Calculated formation energy, density and volume per atom of crystals that contain silicon

Calculated values (PBEsol, VASP) of the formation energy, density and volume per atom for 11 crystals that contain silicon follow. No calculation lies behind the mean atomic mass. The formula fixes it.

| crystal | structure | formation energy (eV/atom) | density (g/cm³) | mean atomic mass (u) | volume per atom (Å³) |
|---|---|---|---|---|---|
| Li2La2GaSi2 | Cmc2_1 | −0.59 | 4.710 | 60 | 21.0 |
| CeMoSi | P4/nmm | −0.37 | 7.545 | 88 | 19.4 |
| Hf3Si5Ge4C4 | Pm | −0.03 | 7.177 | 63 | 14.7 |
| HfNb2VSi8 | Imm2 | −0.49 | 6.078 | 53 | 14.6 |
| PdIrSi | P-62m | −0.57 | 12.931 | 109 | 14.0 |
| Co3Pt2Si10 | I4/mmm | −0.57 | 6.829 | 57 | 13.7 |
| ZrCo3Ni3Si6 | Cmm2 | −0.67 | 6.596 | 47 | 11.9 |
| ZnCoRuSi | F-43m | −0.39 | 8.952 | 63 | 11.8 |
| Mg2HfSiO6 | Cc | −3.03 | 5.239 | 35 | 11.1 |
| VCo4Si | Pmc2_1 | −0.37 | 8.291 | 52 | 10.5 |
| TiSiGeN4 | Cm | −0.85 | 5.022 | 29 | 9.7 |

Density ranges from 4.710 g/cm³ for Li2La2GaSi2 to 12.931 g/cm³ for PdIrSi. Density and mean atomic mass tend to rise together in this table.

ZrCo3Ni3Si6 and Li2La2GaSi2 do not fit. The density is higher for ZrCo3Ni3Si6 (6.596 g/cm³ against 4.710 g/cm³), while the mean atomic mass of ZrCo3Ni3Si6 is lower (47 u against 60 u). Why is Li2La2GaSi2 less dense than ZrCo3Ni3Si6 despite heavier atoms? Its volume per atom is larger (21.0 Å³ against 11.9 Å³), and this accounts for the difference.